## Surface energy, mean nearest-neighbour distance, ionisation energy and band gap of films that contain sulfur

The table below lists the surface energy, mean nearest-neighbour distance, ionisation energy and band gap of 7 films that contain sulfur, all calculated with r2SCAN in the unnamed code.

```
crystal           crystal structure    film  surface energy (J/m²)  mean nearest-neighbour distance (Å)  ionisation energy (eV)  band gap (eV)
SrS3(010)                      Aea2  16.1 Å                  0.317                                2.307                    5.13          1.494
MgCd5SeS5(10-10)               P31m  18.6 Å                  0.428                                2.496                    6.33          2.104
Zn4SeS3(11-20)                 P3m1   7.7 Å                  0.439                                2.289                    6.34          3.059
MgZn4S5(100)                   Imm2   5.7 Å                  0.605                                2.287                    6.27          3.083
ZnAlPS(11-20)                   R3m  13.4 Å                  0.791                                2.301                    6.06          2.175
BaSrZn2S2O2(010)               Amm2   7.7 Å                  0.793                                2.198                    4.81          2.456
Mg2AlAgS4(100)                I-42m   8.5 Å                  0.956                                2.293                    6.48          1.953
```

Across the table, the mean nearest-neighbour distance ranges from 2.198 Å for BaSrZn2S2O2(010) to 2.496 Å for MgCd5SeS5(10-10). The band gap and the mean nearest-neighbour distance broadly move in opposite directions: a larger band gap usually comes with a smaller mean nearest-neighbour distance. A counterexample is MgCd5SeS5(10-10), whose band gap (2.104 eV) is larger than that of SrS3(010) (1.494 eV) but whose mean nearest-neighbour distance (2.496 Å) is larger than the value for SrS3(010) (2.307 Å).